## The lattice parameter c, formation energy and density of states near the Fermi level of crystals of the WC type

Listed below are 12 crystals of the WC type together with their lattice parameter c, formation energy and density of states near the Fermi level, as calculated in VASP at the revTPSS level. The mean atomic mass in the table is not a calculated result. It follows directly from the chemical formula.

```
crystal	mean atomic mass (u)	c (Å)	formation energy (eV/atom)	DOS within 0.2 eV of the Fermi level (states/eV per atom)
NbN	53	2.8789	-1.120	0.10
LiPd	57	4.1603	-0.334	0.33
FePd	81	4.2934	0.035	0.92
NiPd	83	4.1614	0.115	1.82
CoPd	83	4.2187	0.103	0.95
TaN	97	2.8922	-1.208	0.03
LiPb	107	4.6349	-0.202	0.35
MgPb	116	5.2003	-0.028	0.47
TaAs	128	3.4749	-0.617	0.14
ZnPb	136	4.4327	0.267	0.39
CdPb	160	5.3118	0.085	0.45
HgPb	204	5.2739	-0.005	0.40
```

There is a tendency, rather than a strict rule, for a higher mean atomic mass to accompany a larger lattice parameter c. The trend does not hold for TaAs and FePd. Although the mean atomic mass of TaAs is higher (128 u against 81 u), its lattice parameter c of 3.4749 Å is smaller than the 4.2934 Å of FePd. The largest lattice parameter c in the table belongs to CdPb, at 5.3118 Å, and the smallest to NbN, at 2.8789 Å. Consider ZnPb 4.4327 Å, CdPb 5.3118 Å, HgPb 5.2739 Å. A single element moves down its group here, yet the lattice parameter c follows no steady trend.